# Ionisation energy, minimum direct gap and mean nearest-neighbour distance of films with (010) faces

The 12 films with (010) faces in the table are listed with their ionisation energy, minimum direct gap and mean nearest-neighbour distance. These were obtained from calculations with PBEsol in the unnamed plane-wave code.

| crystal | crystal structure | film | ionisation energy (eV) | minimum direct gap (eV) | mean nearest-neighbour distance (Å) |
|---|---|---|---|---|---|
| Si2N2O(010) | – | 8 Å, N at the surface | 6.6 | 3.109 | 1.648 |
| SrSO3(010) | P2_1/m | 13.1 Å | 5.9 | 3.839 | 1.739 |
| NbAlO4(010) | Pbcn | 5.6 Å | 7.5 | 4.016 | 1.799 |
| TiO2(010) | Pnma | 3.7 Å | 7.9 | 3.704 | 1.806 |
| CdSiN2(010) | Pna2_1 | 16.7 Å | 5.7 | 1.833 | 1.850 |
| MgZnCdO3(010) | Cm | 8.3 Å | 5.7 | 1.383 | 1.955 |
| Ag2GeTeS2(010) | Imm2 | 5.9 Å | 5.0 | 0.407 | 2.345 |
| AlGa4InAs2P4(010) | Cm | 17.8 Å | 5.2 | 1.139 | 2.379 |
| Sn2S3(010) | Pnma | 3.8 Å | 5.9 | 2.170 | 2.439 |
| SrCaZn4P4(010) | C2/m | 6.0 Å | 4.1 | 0.838 | 2.476 |
| MgSn2Pb2Se5(010) | Imm2 | 12.0 Å | 4.1 | 0.631 | 2.763 |
| Pb2Bi2Te5(010) | Cm | 12.7 Å | 4.8 | 0.897 | 2.986 |

Mean ionisation energy: 6.7 eV for the 5 crystals that contain oxygen, 5.0 eV for the rest. A larger minimum direct gap generally goes with a higher ionisation energy. An exception: SrCaZn4P4(010), with a larger minimum direct gap than Ag2GeTeS2(010) (0.838 eV against 0.407 eV), has an ionisation energy of 4.1 eV, which is lower than the 5.0 eV of Ag2GeTeS2(010).